Table of surface energy and work function for films that contain molybdenum

For 13 films that contain molybdenum, the table gives the surface energy and work function, all calculated in the unnamed plane-wave code at the PBEsol level.

```
crystal	crystal structure	film	surface energy (J/m²)	work function (eV)
MoPb2(0001)	P6_222	15.1 Å	0.74	4.1
BaMo3Te3(0001)	P6_3/m	6.8 Å	0.89	3.3
TaMoO4(100)	Cmmm	3.5 Å	1.23	6.1
NbMoAs2(10-10)	P-3m1	11.5 Å	1.57	4.6
HfMoN2(11-20)	P-6m2	7.4 Å	1.76	4.0
ZrMoN2(11-20)	P-6m2	4.5 Å	1.90	3.6
Pd4Mo(10-11)	R-3m	9.5 Å	2.12	4.8
MoB4(110)	Immm	12.6 Å	2.27	5.1
RuMo(11-20)	WC type	4.1 Å	3.01	4.2
IrMo(10-10)	R-3m	3.9 Å	3.06	4.8
WMo2(001)	Cmcm	4.4 Å	3.15	4.6
V6Mo(11-20)	R-3	5.6 Å	3.22	4.2
NbW2Mo3(100)	C2/m	19.0 Å	4.00	4.2
```

At 6.1 eV, the work function of TaMoO4(100) is the largest work function here. The smallest work function is that of BaMo3Te3(0001), at 3.3 eV. Sorting by work function doesn't bring the surface energy into any clear order here.